Substitution energy and distance to the site's neighbours for a set of point defects in crystals that contain niobium

Here we compare 6 point defects in crystals that contain niobium. For each one the table gives the substitution energy and distance to the site's neighbours. The values come from PBEsol calculations in Quantum ESPRESSO 7.5.

| crystal | crystal structure | defect | substitution energy (eV) | mean distance to neighbours (Å) |
|---|---|---|---|---|
| MgNb2O6 | P-42_1m | Ir-doped, cell of 36 atoms | 7.71 | 1.96 |
| Ti2NbMoN4 | P-3m1 | Sb-doped, cell of 32 atoms | 5.07 | 2.34 |
| TaNb2N3 | P-6m2 | Se-doped, cell of 24 atoms | 4.73 | 2.38 |
| Ta2NbC3 | I4/mmm | P-doped, cell of 30 atoms | 1.62 | 2.41 |
| NbP | Imm2 | Si-doped, +0.75% biaxial strain in the (100) plane, cell of 36 atoms | 1.53 | 2.56 |
| HfNbO4 | P-4m2 | Bi-doped, cell of 24 atoms | 1.52 | 2.41 |

The substitution energy and the distance to the site's neighbours tend to move in opposite directions. A higher substitution energy usually goes with a smaller distance to the site's neighbours. An exception is Si-doped NbP against Bi-doped HfNbO4. Its substitution energy is higher (1.53 eV against 1.52 eV), yet its distance to the site's neighbours is larger (2.56 Å against 2.41 Å). Ir-doped MgNb2O6 shows the smallest distance to the site's neighbours, 1.96 Å. Si-doped NbP shows the largest, 2.56 Å. The defects are neutral. Their energies are for atoms exchanged with the pure elements.